# Films with (100) faces: work function and density of states near the Fermi level

The work function and density of states near the Fermi level shown here for 17 films with (100) faces were not measured but calculated, with PBE as implemented in Quantum ESPRESSO. Structural relaxation had been carried out separately, with PBEsol, prior to these calculations.

<table>
<tr><th>crystal</th><th>crystal structure</th><th>film</th><th>work function (eV)</th><th>DOS within 0.2 eV of the Fermi level (states/eV per atom)</th></tr>
<tr><td>TiNbO4(100)</td><td>I-4m2</td><td>7.8 Å</td><td>3.767</td><td>0.18</td></tr>
<tr><td>Cu3Si(100)</td><td>–</td><td>7 Å, Cu at the surface</td><td>4.590</td><td>0.26</td></tr>
<tr><td>NiAs2(100)</td><td>Pnnm</td><td>9.5 Å</td><td>4.711</td><td>0.33</td></tr>
<tr><td>NiSi(100)</td><td>Pnma</td><td>10.3 Å</td><td>4.833</td><td>0.39</td></tr>
<tr><td>PdPtSi2(100)</td><td>Pmn2_1</td><td>5.3 Å</td><td>4.692</td><td>0.39</td></tr>
<tr><td>PdGe(100)</td><td>Pnma</td><td>11.4 Å</td><td>4.610</td><td>0.39</td></tr>
<tr><td>InAu3(100)</td><td>Pmmn</td><td>9.4 Å</td><td>4.790</td><td>0.40</td></tr>
<tr><td>MgSb2(100)</td><td>P2_1/m</td><td>9.1 Å</td><td>4.298</td><td>0.43</td></tr>
<tr><td>V3B4(100)</td><td>Immm</td><td>7.4 Å</td><td>4.549</td><td>0.43</td></tr>
<tr><td>PdPtW(100)</td><td>Imm2</td><td>5.5 Å</td><td>4.891</td><td>0.53</td></tr>
<tr><td>NaMnP(100)</td><td>P4/nmm</td><td>11.1 Å</td><td>3.230</td><td>0.56</td></tr>
<tr><td>TaNbAsP(100)</td><td>Imm2</td><td>8.4 Å</td><td>4.720</td><td>0.61</td></tr>
<tr><td>TiW4(100)</td><td>C2/m</td><td>12.8 Å</td><td>4.408</td><td>0.68</td></tr>
<tr><td>TiMoSi2(100)</td><td>Pmn2_1</td><td>5.9 Å</td><td>4.424</td><td>0.76</td></tr>
<tr><td>RhRu5(100)</td><td>C2/m</td><td>19.6 Å</td><td>5.136</td><td>1.17</td></tr>
<tr><td>Co2C(100)</td><td>Pnnm</td><td>10.7 Å</td><td>4.693</td><td>1.18</td></tr>
<tr><td>NbW(100)</td><td>Cmmm</td><td>9.6 Å</td><td>3.866</td><td>1.24</td></tr>
</table>

Ordering the crystals by density of states near the Fermi level did not bring their work function into any evident pattern.